## Crystals of space group P3m1 and their calculated density and maximum atomic spin moment

For 10 crystals of space group P3m1, the density and maximum atomic spin moment given below were calculated at the PBE level using VASP. It should be borne in mind that such calculations do not show whether every crystal listed can be synthesised. Some are known only as computed structures.

<table>
<tr><th>crystal</th><th>density (g/cm³)</th><th>max. spin moment of an atom (μB)</th></tr>
<tr><td>AlFeAsN</td><td>4.517</td><td>3.193</td></tr>
<tr><td>MgNiO2</td><td>5.042</td><td>1.581</td></tr>
<tr><td>CeZnCuP2</td><td>5.885</td><td>0.820</td></tr>
<tr><td>CdCu3O4</td><td>5.916</td><td>0.355</td></tr>
<tr><td>TiNbCrN3</td><td>6.672</td><td>2.360</td></tr>
<tr><td>Ti2TaCN2</td><td>8.309</td><td>0.526</td></tr>
<tr><td>TaVC2</td><td>8.438</td><td>0.372</td></tr>
<tr><td>Co3Cu2</td><td>8.929</td><td>1.633</td></tr>
<tr><td>GdLuO3</td><td>9.292</td><td>6.767</td></tr>
<tr><td>FeNi2Rh</td><td>9.409</td><td>2.690</td></tr>
</table>

For these crystals, maximum atomic spin moment and density vary largely independently of one another. The largest maximum atomic spin moment in the table belongs to GdLuO3 (6.767 μB). The smallest belongs to CdCu3O4 (0.355 μB).